Work function and net spin moment per atom of 9 films with (001) faces, from r2SCAN calculations in VASP. Geometries come from a relaxation with PBEsol.

| crystal | crystal structure | film | work function (eV) | net moment per atom (μB) |
|---|---|---|---|---|
| CoCuAg(001) | – | 11 Å, Ag at the surface | 4.6 | 0.59 |
| NiPd3(001) | C2/c | 8.8 Å | 5.0 | 0.52 |
| CoCu2(001) | I4/mmm | 16.5 Å | 4.5 | 0.57 |
| AlCo(001) | P2_13 | 6.8 Å | 4.6 | 0.43 |
| Co4Ni(001) | Immm | 6.1 Å | 4.5 | 1.61 |
| FeNi(001) | C2/m | 4.3 Å | 4.1 | 1.87 |
| CrF2(001) | P2_1/c | 9.4 Å | 4.3 | 1.33 |
| CoPd(001) | C2/m | 17.5 Å | 4.5 | 1.17 |
| Ni5Pd(001) | P2/m | 12.2 Å | 4.8 | 0.70 |

Mostly, a crystal with a larger net spin moment per atom has a smaller work function. Ni5Pd(001) and CoCu2(001) go against this. Ni5Pd(001) has the larger net spin moment per atom (0.70 μB against 0.57 μB) but a larger work function (4.8 eV against 4.5 eV). NiPd3(001) tops the table in work function with 5.0 eV, and FeNi(001) comes last with 4.1 eV.